Crystals of space group R3m that contain platinum compared by longitudinal speed of sound, volume per atom, Young's modulus and maximum zone-centre phonon frequency without LO shift

Collected below are 10 crystals of space group R3m that contain platinum and their longitudinal speed of sound, volume per atom, Young's modulus and maximum zone-centre phonon frequency without LO shift, each value the result of a PET-OMat-S calculation in UPET.

\begin{tabular}{lrrrr}
\hline
crystal & longitudinal speed of sound (km/s) & volume per atom (Å³) & Young's modulus (GPa) & max. phonon at Γ, no LO shift (cm⁻¹) \\
\hline
V2NiPtSi2 & 5.5 & 15.033 & 151.64 & 333.42 \\
CoNi2Pt & 5.2 & 12.333 & 251.85 & 275.99 \\
TiCoPt3Si10 & 5.2 & 15.707 & 106.94 & 382.66 \\
Al5NiPt & 5.0 & 14.947 & 89.09 & 338.86 \\
Ni2PdPt & 4.8 & 13.367 & 209.07 & 273.22 \\
Ni4PdPt2 & 4.8 & 13.110 & 207.27 & 273.64 \\
AlCu3Pt & 4.7 & 13.366 & 152.35 & 323.29 \\
Hf2NiPtSn2 & 4.4 & 20.375 & 178.42 & 217.90 \\
SrZnGaPt & 3.5 & 23.213 & 57.47 & 193.29 \\
MgIn3Pt2 & 3.4 & 22.172 & 55.62 & 210.05 \\
\hline
\end{tabular}

Looking at Young's modulus alone, CoNi2Pt leads with 251.85 GPa, and MgIn3Pt2 trails with 55.62 GPa. As a rule, the volume per atom falls as the Young's modulus rises in this table. Not every pair fits. With a Young's modulus of 178.42 GPa, Hf2NiPtSn2 is ahead of Al5NiPt at 89.09 GPa, but its volume per atom of 20.375 Å³ is larger than the 14.947 Å³ of Al5NiPt. Calculations of this kind cannot tell whether all of these crystals can actually be made, and some of them exist only on paper.